Values: Debye temperature, shear modulus, longitudinal speed of sound and volume per atom of 16 crystals that contain manganese, obtained from PET-OMat-S calculations run in UPET 0.3.1.

```
crystal,structure,elastic Debye temperature (K),shear modulus (GPa),longitudinal speed of sound (km/s),volume per atom (Å³)
MnAlFe2,Heusler,616.1,123.2,7.477,11.5
NaMnO2,C2/m,576.9,62.4,6.526,11.3
Mn3Fe6SiGe2,Immm,538.4,108.6,6.947,11.3
Mn6Ga2CN,P4/mmm,476.9,76.5,5.848,10.9
MnRu,CsCl type,459.9,104.3,6.141,13.4
Mn2Ni5Pd,Pmmm,446.8,83.8,5.654,11.9
MnMo3,R-3m,416.4,90.9,5.977,14.5
MnCo3,R-3m,402.2,62.1,5.317,11.4
Nb5MnGe2,P-4m2,383.4,72.1,5.547,16.3
MnCoPdPt,Pmmm,361.9,86.2,4.515,13.8
Ca2Mn2N,P4/mmm,342.7,27.2,4.749,19.3
CaMnSeS,R3m,321.9,28.8,5.019,21.7
MnSnS2,C2/m,296.6,28.5,4.633,20.9
MnFePd9Pt,P3m1,294.5,55.0,4.380,15.0
ZrMnOsW,I-4m2,292.2,65.6,4.662,15.6
Mn3NiPdPt,Pmm2,280.5,42.3,4.114,14.2
```

The Debye temperature ranges from 280.5 K for Mn3NiPdPt to 616.1 K for MnAlFe2. Where the longitudinal speed of sound is higher, the Debye temperature tends to be higher too. Compare CaMnSeS and MnCoPdPt: the longitudinal speed of sound is 5.019 km/s against 4.515 km/s, so higher for CaMnSeS, but the Debye temperature of CaMnSeS, 321.9 K, is lower than the 361.9 K of MnCoPdPt. Averaged over the 3 crystals that contain platinum, the Debye temperature is 312.3 K, against 428.5 K for the remainder.